Calculations with PBE in FLEUR supplied the band gaps for the 19 crystals that contain sulfur listed here. The mean atomic mass is included for reference. It depends only on the formula and not on any calculation.

| crystal | band gap (eV) | mean atomic mass (u) |
|---|---|---|
| InS (Pnnm) | 1.504 | 73.44 |
| ScTaPb2S6 (Fm-3m) | 0.211 | 83.27 |
| HgPbS2 (I4/mcm) | 0.266 | 117.98 |
| PdS (P4_2/mmc) | 0.000 | 69.24 |
| TiMoCS (P-6m2) | 0.000 | 46.97 |
| Zn4TeS3 (P-43m) | 1.224 | 60.66 |
| PtS (P4_2/mmc) | 0.417 | 113.57 |
| Mg2CdSn2S5 (I4/mmm) | 0.000 | 55.87 |
| B2TeS2 (I4_1md) | 1.789 | 42.67 |
| In2CS (P3m1) | 0.000 | 68.43 |
| Tl2SnAs2S6 (P-3) | 0.970 | 79.06 |
| Sn3SeS2 (P-3m1) | 0.000 | 83.20 |
| HfSO (P2_13) | 2.885 | 75.52 |
| NaS (P-62m) | 0.857 | 27.52 |
| MgS (wurtzite) | 3.388 | 28.18 |
| HfS2 (P4_2/nmc) | 0.682 | 80.87 |
| NiS (P4_2/mmc) | 0.000 | 45.38 |
| Hg2TeS (P4/mmm) | 0.000 | 140.21 |
| KSbS2 (R-3m) | 0.961 | 56.24 |

The mean atomic mass does not appear to follow the band gap in any recognisable way here.